**Band gap and volume per atom for a set of crystals with the zinc-blende structure**

The band gap and volume per atom listed here for 6 crystals with the zinc-blende structure are calculated values. We obtained them with r2SCAN-L in VASP 6.6.1. Unlike the other columns, the mean atomic mass does not come from the calculations but from the formula of each crystal.

```
crystal  mean atomic mass (u)  band gap (eV)  volume per atom (Å³)
HgTe                   164.09           0.00                 36.44
GaSe                    74.35           0.00                 28.73
PdTe                   117.01           0.00                 27.43
SnC                     65.36           0.75                 16.21
CdSe                    95.69           0.84                 29.29
AlP                     28.98           1.86                 20.29
```

Across the table, a higher mean atomic mass tends to go with a larger volume per atom. PdTe and GaSe are an example where the tendency fails: the mean atomic mass of PdTe is higher (117.01 u against 74.35 u), and still its volume per atom, 27.43 Å³, is smaller than the 28.73 Å³ found for GaSe. Of the crystals listed, HgTe has the largest volume per atom (36.44 Å³) and SnC the smallest (16.21 Å³).